### Crystals of space group P3m1, mean nearest-neighbour distance and density of states near the Fermi level

The numbers in this table are calculated, not measured: mean nearest-neighbour distance and density of states near the Fermi level for 9 crystals of space group P3m1, from SCAN runs in VASP.

```
crystal   mean nearest-neighbour distance (Å)  DOS within 0.2 eV of the Fermi level (states/eV per atom)
Si7Sn                                  2.3801                                                      0.074
GaInBi2                                2.7944                                                      0.098
AlGaAsN                                2.0568                                                      0.112
TaNbC                                  2.1827                                                      0.247
GePb                                   2.6597                                                      0.274
Cu3AgPt2                               2.5867                                                      0.329
W4MoAs4C                               2.4456                                                      0.379
TaSiC2                                 1.9554                                                      0.454
ZrWGe                                  2.6085                                                      0.487
```

The mean nearest-neighbour distance runs from 1.9554 Å for TaSiC2 up to 2.7944 Å for GaInBi2. There is no obvious pattern linking mean nearest-neighbour distance to density of states near the Fermi level among these crystals.